Calculated band gaps for a set of crystals that contain aluminium

This table gives calculated values of the band gaps for 13 crystals that contain aluminium. The calculations used r2SCAN and were carried out in Quantum ESPRESSO 7.5. Structural relaxation preceded these calculations and was performed with PBE+D3(BJ). Unlike the other quantities, the mean atomic mass is determined by the formula alone and was not calculated.

```
crystal    structure  band gap (eV)  mean atomic mass (u)
AlB5N6         P-62m            4.0                  13.8
AlB5N6         P-6m2            3.0                  13.8
AlBN2          P-3m1            2.7                  16.5
AlBN2           P3m1            2.2                  16.5
AlB3PN3         Pmm2            1.7                  16.6
AlCuCl2F2       P4mm            1.4                  33.2
AlBPN          P-6m2            0.8                  20.7
AlB5P3N3          Cm            0.7                  18.0
AlB3P4          Pmm2            0.3                  22.9
AlPN2          P-6m2            0.0                  21.5
AlB5P6         P-62m            0.0                  22.2
AlBP2           P3m1            0.0                  24.9
AlBP2          P-3m1            0.0                  24.9
```

A higher mean atomic mass is, for the most part, accompanied by a smaller band gap. A counterexample is provided by AlCuCl2F2 and AlPN2. With a mean atomic mass of 33.2 u, AlCuCl2F2 exceeds the 21.5 u of AlPN2 in this respect, yet its band gap is larger: 1.4 eV, as opposed to 0.0 eV for AlPN2. A comparison of averages gives a mean band gap of 0.4 eV for the 8 crystals that contain phosphorus, against 2.7 eV for all other entries.